For 9 crystals that contain iron, the density of states near the Fermi level and volume per atom were computed with PBE in GPAW, and the results appear in the table. Unlike the other columns, the mean atomic mass required no calculation beyond the formula.

| crystal | structure | DOS within 0.2 eV of the Fermi level (states/eV per atom) | mean atomic mass (u) | volume per atom (Å³) |
|---|---|---|---|---|
| FeCoC2 | Pmc2_1 | 0.54 | 34.70 | 8.211 |
| Fe3RhN | Pm-3m | 0.89 | 56.89 | 11.456 |
| Fe3PdN | Pm-3m | 0.83 | 57.59 | 11.586 |
| MgFeCo2 | Heusler | 0.78 | 49.50 | 12.325 |
| FeMoP2 | P-3m1 | 0.66 | 53.44 | 13.295 |
| Fe2CoAg | Pmmm | 0.72 | 69.62 | 13.326 |
| FeAg | R-3m | 0.91 | 81.86 | 15.129 |
| FeGe | zinc blende | 1.77 | 64.24 | 20.192 |
| BaHfFe2Si2 | P4mm | 0.78 | 80.61 | 20.541 |

Among these crystals, BaHfFe2Si2 had the largest volume per atom, at 20.541 Å³, and FeCoC2 the smallest, at 8.211 Å³. The mean atomic mass and the volume per atom tended to go up together in this table.

Not every pair followed this tendency. Fe3RhN had the higher mean atomic mass (56.89 u against 49.50 u for MgFeCo2), yet its volume per atom was smaller: 11.456 Å³ against 12.325 Å³. Fe3PdN and FeMoP2 likewise went against the trend. With 57.59 u, Fe3PdN had a higher mean atomic mass than FeMoP2 with 53.44 u, while the volume per atom of Fe3PdN, 11.586 Å³, was smaller than that of FeMoP2, 13.295 Å³. The mean atomic mass hardly separated FeAg from BaHfFe2Si2 (81.86 u against 80.61 u). The volume per atom did, at 15.129 Å³ against 20.541 Å³.